Table of band gap and effective electron mass for crystals that contain potassium

This table covers band gap and effective electron mass for 7 crystals that contain potassium. The numbers come from calculations. They were run in Quantum ESPRESSO with PBE+D3(BJ). Before these calculations, the structures were relaxed. The method for that step was PBEsol. The mean atomic mass is known from the formula alone. The calculations do not produce it.

```
crystal             mean atomic mass (u)  band gap (eV)  electron mass (mₑ)
RbK3Na4Te4 (P-43m)                  67.1          2.079                0.26
Rb3KNa4Te4 (P-43m)                  74.8          2.005                0.26
K4HI3 (P4/mmm)                      67.3          3.280                0.39
KCl (rock salt)                     37.3          5.266                0.45
KLaSi2O6 (Pmn2_1)                   33.0          2.857                0.56
KLaSiCO6 (Pmn2_1)                   31.4          3.891                0.62
K4HF3 (P4/mmm)                      26.8          3.768                0.65
```

There is a trend here. Where the band gap is larger, the effective electron mass is mostly larger as well. An exception is KCl compared with K4HF3. Its band gap is larger: 5.266 eV versus 3.768 eV. Its effective electron mass is smaller: 0.45 mₑ versus 0.65 mₑ. The top value of the band gap belongs to KCl: 5.266 eV. The bottom value belongs to Rb3KNa4Te4: 2.005 eV.